### Films with (100) faces: mean nearest-neighbour distance and surface energy

Below are 14 films with (100) faces with their mean nearest-neighbour distance and surface energy. The values come from calculations with SevenNet-l3i5, run in SevenNet 0.13.0.

```json
[
  {"crystal": "Sn2Te5(100)", "crystal structure": "C2/m", "film": "5.8 Å", "mean nearest-neighbour distance (Å)": 2.91, "surface energy (J/m²)": 0.1},
  {"crystal": "Ni2Cu3(100)", "crystal structure": "C2/m", "film": "3.6 Å", "mean nearest-neighbour distance (Å)": 2.38, "surface energy (J/m²)": 1.6},
  {"crystal": "Al2Ru(100)", "crystal structure": "Fddd", "film": "3.5 Å", "mean nearest-neighbour distance (Å)": 2.39, "surface energy (J/m²)": 2.0},
  {"crystal": "CoNiPt(100)", "crystal structure": "Imm2", "film": "6.6 Å", "mean nearest-neighbour distance (Å)": 2.38, "surface energy (J/m²)": 2.5},
  {"crystal": "Ba2CuO3(100)", "crystal structure": "Immm", "film": "7.6 Å", "mean nearest-neighbour distance (Å)": 2.15, "surface energy (J/m²)": 0.9},
  {"crystal": "Ga2O3(100)", "crystal structure": "C2/m", "film": "17.9 Å", "mean nearest-neighbour distance (Å)": 1.89, "surface energy (J/m²)": 0.4},
  {"crystal": "HfTiO4(100)", "crystal structure": "C2/m", "film": "18.1 Å", "mean nearest-neighbour distance (Å)": 1.91, "surface energy (J/m²)": 0.9},
  {"crystal": "ZrO2(100)", "crystal structure": "P4_2/nmc", "film": "16.3 Å", "mean nearest-neighbour distance (Å)": 2.08, "surface energy (J/m²)": 1.0},
  {"crystal": "HfTiN(100)", "crystal structure": "Pmn2_1", "film": "7.8 Å", "mean nearest-neighbour distance (Å)": 2.07, "surface energy (J/m²)": 1.6},
  {"crystal": "ThPt2Si2(100)", "crystal structure": "P4/nmm", "film": "8.5 Å", "mean nearest-neighbour distance (Å)": 2.56, "surface energy (J/m²)": 1.2},
  {"crystal": "ZrSe2(100)", "crystal structure": "Pca2_1", "film": "13.3 Å", "mean nearest-neighbour distance (Å)": 2.63, "surface energy (J/m²)": 0.7},
  {"crystal": "GeO2(100)", "crystal structure": "rutile", "film": "4.5 Å", "mean nearest-neighbour distance (Å)": 1.84, "surface energy (J/m²)": 0.7},
  {"crystal": "AlGa2As2P(100)", "crystal structure": "Imm2", "film": "8.0 Å", "mean nearest-neighbour distance (Å)": 2.39, "surface energy (J/m²)": 0.7},
  {"crystal": "LaSi(100)", "crystal structure": "Cmcm", "film": "6.9 Å", "mean nearest-neighbour distance (Å)": 2.78, "surface energy (J/m²)": 1.0}
]
```

The mean nearest-neighbour distance ranges from 1.84 Å for GeO2(100) to 2.91 Å for Sn2Te5(100). There is no clear link between the mean nearest-neighbour distance and the surface energy here. The mean nearest-neighbour distance of CoNiPt(100) is 2.38 Å, that of AlGa2As2P(100) is 2.39 Å. These are almost equal. The surface energy, however, is 2.5 J/m² for CoNiPt(100) and 0.7 J/m² for AlGa2As2P(100).